Computed density and volume per atom for crystals of space group P6_3/mmc

The density and volume per atom reported here for 7 crystals of space group P6_3/mmc are calculated values. I obtained them with LDA, as implemented in GPAW, and list them in the table. The mean atomic mass column requires no calculation, as it is determined by the formula of each crystal.

| crystal | density (g/cm³) | volume per atom (Å³) | mean atomic mass (u) |
|---|---|---|---|
| WMoN2 | 13.2 | 9.656 | 77 |
| BaAuAs | 8.7 | 26.040 | 136 |
| BaAuSb | 8.6 | 29.227 | 152 |
| LuGaO3 | 8.3 | 11.749 | 59 |
| BaAuP | 8.3 | 24.449 | 122 |
| KNbO2 | 5.7 | 11.943 | 41 |
| Na2Te | 3.7 | 25.656 | 58 |

On the whole, the density rises with the mean atomic mass: where the mean atomic mass is higher, the density is mostly higher too. I find a departure from this tendency in BaAuSb and WMoN2. The mean atomic mass is 152 u for BaAuSb and 77 u for WMoN2, so it is higher for BaAuSb, yet the density of BaAuSb, 8.6 g/cm³, is lower than the 13.2 g/cm³ of WMoN2. Despite its heavier atoms, BaAuSb has the lower density, because its atoms take up more room than those of WMoN2 (29.227 Å³ against 9.656 Å³ per atom). In the series BaAuP 8.3 g/cm³, BaAuAs 8.7 g/cm³, BaAuSb 8.6 g/cm³, where only one element changes down a group, the density does not change in one direction throughout. The calculated density is lowest for Na2Te, with 3.7 g/cm³, and highest for WMoN2, with 13.2 g/cm³. The crystals LuGaO3 and Na2Te have nearly the same mean atomic mass, 59 u and 58 u, yet their densities differ clearly, 8.3 g/cm³ against 3.7 g/cm³.